The numbers below are calculated, not measured: volume per atom, transverse speed of sound and shear modulus for 14 crystals of three elements, obtained with MACE-MPA-0 in MACE.

| crystal | structure | volume per atom (Å³) | transverse speed of sound (km/s) | shear modulus (GPa) |
|---|---|---|---|---|
| Li3NbS4 | P-43m | 29.058 | 2.27 | 8.91 |
| MgSiAs2 | Pna2_1 | 24.266 | 2.61 | 23.51 |
| ZrSn3S8 | R-3m | 24.154 | 2.36 | 22.47 |
| Sc2Ti2S7 | C2/m | 24.045 | 2.68 | 18.55 |
| TiSn3S8 | R-3m | 22.920 | 2.58 | 26.60 |
| YbZrSi2 | Amm2 | 19.602 | 2.98 | 60.30 |
| AlAg6As | Pmm2 | 17.735 | 1.49 | 19.36 |
| Nb2CoCu | P4/mmm | 14.778 | 2.35 | 47.63 |
| Co3Ni4Sn4 | P3m1 | 14.586 | 1.96 | 35.37 |
| Ti2CuRu | P4/mmm | 14.435 | 2.72 | 55.43 |
| Zn5CdO6 | P3m1 | 13.099 | 2.43 | 33.52 |
| Ce2TiO6 | P-3m1 | 12.207 | 3.22 | 66.26 |
| Si5GeC4 | I-4m2 | 12.161 | 4.95 | 87.18 |
| TiNbO4 | P2_1 | 10.692 | 3.58 | 67.76 |

On the whole, volume per atom and shear modulus move in opposite directions here. Where the volume per atom is larger, the shear modulus is usually lower. Compare YbZrSi2 with Zn5CdO6. Although YbZrSi2 has the larger volume per atom, 19.602 Å³ against 13.099 Å³, its shear modulus of 60.30 GPa is higher than that of Zn5CdO6, 33.52 GPa. A further case is MgSiAs2 against Sc2Ti2S7. With 24.266 Å³ against 24.045 Å³, MgSiAs2 has the larger volume per atom, but its shear modulus is higher: 23.51 GPa against 18.55 GPa. If you take the 4 entries that contain sulfur, their shear modulus averages 19.13 GPa. For the others the average is 49.63 GPa.